Calculated maximum zone-centre phonon frequency without LO shift, lattice parameter c, minimum optical phonon frequency and formation energy for crystals of space group P31c

For 6 crystals of space group P31c, we calculated the maximum zone-centre phonon frequency without LO shift, lattice parameter c, minimum optical phonon frequency and formation energy with PBEsol in the unnamed plane-wave code, and the results are gathered in the table below.

| crystal | max. phonon at Γ, no LO shift (cm⁻¹) | c (Å) | min. optical phonon at Γ (cm⁻¹) | formation energy (eV/atom) |
|---|---|---|---|---|
| Ge3N4 | 875.61 | 5.952 | 111.4 | -0.16 |
| Ge3P4 | 388.83 | 7.102 | 51.6 | 0.14 |
| Si3Sb4 | 339.96 | 7.750 | 26.6 | 0.31 |
| Si3N4 | 1013.12 | 5.633 | 190.9 | -1.22 |
| Si3P4 | 523.10 | 6.972 | 77.5 | -0.02 |
| Ge3Sb4 | 208.35 | 7.878 | 21.9 | 0.20 |

Si3Sb4 has the highest formation energy of the table, 0.31 eV/atom. At the other end is Si3N4, with -1.22 eV/atom. Crystals with a larger lattice parameter c mostly have a higher formation energy as well, although this is a tendency rather than a strict rule. An exception appears with Ge3Sb4 and Si3Sb4. The formation energy of Ge3Sb4 is lower (0.20 eV/atom, against 0.31 eV/atom for Si3Sb4), even though Ge3Sb4 has the larger lattice parameter c (7.878 Å, against 7.750 Å).